Minimum direct gaps across a set of crystals that contain silicon

Using VASP 6.6.1 with HSE06, the minimum direct gaps were calculated for 12 crystals that contain silicon. The table below shows what came out. Before these calculations, the crystal structures had been relaxed with PBE. Unlike the other columns, the mean atomic mass needs no calculation of this kind. We can work it out from the formula alone.

```
crystal,structure,minimum direct gap (eV),mean atomic mass (u)
HfSiTe4,Cmc2_1,1.11,119.50
Ru4Si3Ge,R3,0.78,70.15
SiGe5,P-62m,0.49,65.21
Si2GeSn,P-4m2,0.82,61.88
Si6Ge5Sn,Cm,0.91,54.20
Si5Ge3,P3m1,1.03,44.79
Si5Ge,P2/m,1.28,35.51
HfSi3O8,P3,6.69,32.56
Si2GeSnO8,Pmmm,3.68,31.29
Si2N2O,Imm2,6.23,20.04
SiO2,P3_121,7.73,20.03
SiO2,P6_3/mmc,7.11,20.03
```

Of all the crystals in the table, SiO2 (P3_121) has the largest minimum direct gap, at 7.73 eV, and SiGe5 has the smallest minimum direct gap, at 0.49 eV. There is a tendency in the table: where the mean atomic mass is higher, the minimum direct gap is usually smaller. It is a tendency, not a strict law, so some crystals may not follow it.

HfSiTe4 does not follow this pattern. Its mean atomic mass of 119.50 u is higher than the 61.88 u of Si2GeSn, yet its minimum direct gap, 1.11 eV, is larger than that of Si2GeSn (0.82 eV). The 5 crystals that contain oxygen have a mean minimum direct gap of 6.29 eV, while the rest have a mean of 0.92 eV.